Electron affinity, band gap and ionisation energy across sheets that contain hafnium

Each row holds one of 10 sheets that contain hafnium, with its electron affinity, band gap and ionisation energy as calculated by PBEsol in VASP 6.6.1. The crystal structures come from an earlier relaxation with PBE.

| crystal | electron affinity (eV) | band gap (eV) | ionisation energy (eV) |
|---|---|---|---|
| Hf4Se7S | 5.1 | 0.580 | 5.646 |
| Hf2Se3S | 5.1 | 0.661 | 5.712 |
| Hf3Te2SeS3 | 4.8 | 0.225 | 5.042 |
| Hf3TeSe2S3 | 4.9 | 0.497 | 5.438 |
| HfPtSe4 | 4.6 | 0.927 | 5.545 |
| HfSeS | 5.1 | 0.766 | 5.842 |
| ZrHf3S8 | 5.2 | 1.166 | 6.414 |
| HfBrN | 4.1 | 2.033 | 6.181 |
| HfSn2SeS5 | 5.7 | 0.516 | 6.181 |
| Zr2Hf2TeSe3S4 | 5.2 | 0.296 | 5.534 |

At 2.033 eV, the band gap of HfBrN is the largest in the table. Hf3Te2SeS3 sits at the other end with 0.225 eV. Crystals with a higher ionisation energy mostly have a larger band gap as well. The tendency does not hold for HfSn2SeS5 and HfPtSe4. Although HfSn2SeS5 has a higher ionisation energy (6.181 eV, against 5.545 eV for HfPtSe4), its band gap of 0.516 eV is smaller than the 0.927 eV of HfPtSe4.